Crystals of space group Fm-3m: net spin moment per atom and band gap on the k-point mesh

For 9 crystals of space group Fm-3m, the net spin moment per atom and band gap on the k-point mesh were calculated with PBE+U, using VASP, and are given below. A gap below 0.1 eV counts as zero.

| crystal | net moment per atom (μB) | gap on the k-point mesh (eV) |
|---|---|---|
| Cs2TlFeF6 | 0.0 | 3.2 |
| CrInTl2F6 | 0.0 | 2.3 |
| Ba2CrAsO6 | 0.0 | 0.8 |
| Cs2InNiF6 | 0.1 | 0.0 |
| CrTl2AgF6 | 0.3 | 2.5 |
| Cr3PbO4F6 | 0.4 | 0.0 |
| Fe6HgO8 | 1.5 | 0.0 |
| Gd3Cd8Ir4 | 1.5 | 0.0 |
| Gd9In14Co7 | 2.1 | 0.0 |

A mean net spin moment per atom of 0.2 μB was found for the 5 crystals that contain fluorine, compared with 1.3 μB for the remaining ones. Crystals with a larger band gap on the k-point mesh mostly had a smaller net spin moment per atom. One counterexample was CrTl2AgF6, whose band gap on the k-point mesh of 2.5 eV was larger than that of Ba2CrAsO6, at 0.8 eV. Its net spin moment per atom, 0.3 μB, was nevertheless larger than the 0.0 μB found for Ba2CrAsO6.